The table below collects the surface energy and mean nearest-neighbour distance for 6 films with (110) faces. Every value comes from an MEAM calculation carried out in LAMMPS.

<table>
<tr><th>crystal</th><th>crystal structure</th><th>film</th><th>surface energy (J/m²)</th><th>mean nearest-neighbour distance (Å)</th></tr>
<tr><td>AlCoNi(110)</td><td>half-Heusler</td><td>3.9 Å</td><td>1.0</td><td>2.4030</td></tr>
<tr><td>Fe3Co2Ni(110)</td><td>P4/mmm</td><td>6.1 Å</td><td>2.2</td><td>2.4306</td></tr>
<tr><td>FeCo(110)</td><td>CsCl type</td><td>10.1 Å</td><td>2.5</td><td>2.4434</td></tr>
<tr><td>CuPt(110)</td><td>P4/mmm</td><td>5.9 Å</td><td>2.0</td><td>2.6233</td></tr>
<tr><td>CuPt3(110)</td><td>Pmmm</td><td>6.8 Å</td><td>1.7</td><td>2.6891</td></tr>
<tr><td>Pd(110)</td><td>fcc</td><td>16.4 Å</td><td>1.7</td><td>2.7045</td></tr>
</table>

Of all entries, FeCo(110) has the highest surface energy, at 2.5 J/m², while AlCoNi(110) has the lowest surface energy, at 1.0 J/m². In this table, the mean nearest-neighbour distance and the surface energy show no clear relation to each other.